## A computational survey of density and mean nearest-neighbour distance in crystals of space group R3 that contain nitrogen

Calculated values of the density and mean nearest-neighbour distance are presented for 13 crystals of space group R3 that contain nitrogen. The calculations were carried out with MACE 0.3.16 at the MACE-MPA-0 level.

\begin{tabular}{lrr}
\hline
crystal & density (g/cm³) & mean nearest-neighbour distance (Å) \\
\hline
TaWMoN3 & 13.475 & 2.1909 \\
ZrHf3WMoN6 & 11.876 & 2.2366 \\
Zr3Hf3C2N2 & 9.730 & 2.2696 \\
In5BN6 & 6.733 & 1.9244 \\
Ga5InN6 & 6.168 & 1.9750 \\
AlGa5N6 & 5.521 & 1.9386 \\
Zr3Ge3N8 & 5.513 & 1.9077 \\
Zr3Sn3N8 & 5.512 & 2.0831 \\
ScGa5N6 & 5.502 & 1.9675 \\
Sc3GaIn2N6 & 4.974 & 2.0566 \\
Zr3Si3N8 & 4.677 & 1.8147 \\
AlB5N6 & 3.471 & 1.5884 \\
Al5BN6 & 3.264 & 1.7712 \\
\hline
\end{tabular}

On the whole, the data show a positive tendency, with a higher density mostly found alongside a larger mean nearest-neighbour distance. Comparing Zr3Sn3N8 with In5BN6 illustrates a departure from the trend. With a mean nearest-neighbour distance of 2.0831 Å against 1.9244 Å, Zr3Sn3N8 might be expected to follow the pattern, yet its density of 5.512 g/cm³ is lower than the 6.733 g/cm³ found for In5BN6.

The density varies non-monotonically through Zr3Si3N8 4.677 g/cm³, Zr3Ge3N8 5.513 g/cm³, Zr3Sn3N8 5.512 g/cm³, a sequence in which only one element changes, down a single group. The mean density is 4.085 g/cm³ for the 3 crystals that contain aluminium and 7.416 g/cm³ for all others. The highest density in the table belongs to TaWMoN3 (13.475 g/cm³), and the lowest to Al5BN6 (3.264 g/cm³).